## Calculated outward shift of the neighbours and maximum shift of a host atom of chlorine vacancies in crystals that contain chlorine

For 9 chlorine vacancies in crystals that contain chlorine, the outward shift of the neighbours and maximum shift of a host atom were calculated with PET-OMat-S, using UPET. The values are collected below.

| crystal | crystal structure | defect | mean outward shift of neighbours (Å) | max. shift of a host atom (Å) |
|---|---|---|---|---|
| KCl | rock salt | Cl vacancy, cell of 31 atoms | 0.1 | 0.1 |
| Na2BrCl | R-3m | Cl vacancy, cell of 27 atoms | 0.1 | 0.1 |
| Na6MnCl8 | Fm-3m | Cl vacancy (5-fold site), cell of 29 atoms | 0.1 | 0.1 |
| MgCl2 | P4_2/mnm | Cl vacancy, −1% biaxial strain in the (001) plane, cell of 23 atoms | -0.1 | 0.1 |
| Li6VCl8 | Fm-3m | Cl vacancy (6-fold site), cell of 29 atoms | 0.2 | 0.2 |
| LaCl3 | P6_3/m | Cl vacancy, cell of 23 atoms | 0.2 | 0.3 |
| Na2MnCl4 | Pbam | Cl vacancy (4-fold site), cell of 27 atoms | 0.4 | 0.5 |
| NaLiCl2 | P4/mmm | Cl vacancy (next to 4 Li and 2 Na), cell of 31 atoms | 0.2 | 0.7 |
| Au2BrCl | I4_1md | Cl vacancy, −2.4% biaxial strain in the (001) plane, cell of 31 atoms | 0.2 | 0.9 |

On the whole, the outward shift of the neighbours rises with the maximum shift of a host atom: where the maximum shift of a host atom is larger, the outward shift of the neighbours tends to be larger too. One case against the tendency: the Cl vacancy in Au2BrCl has a maximum shift of a host atom of 0.9 Å and the Cl vacancy in Na2MnCl4 one of 0.5 Å, but the outward shift of the neighbours of the Cl vacancy in Au2BrCl (0.2 Å) is smaller than that of the Cl vacancy in Na2MnCl4 (0.4 Å).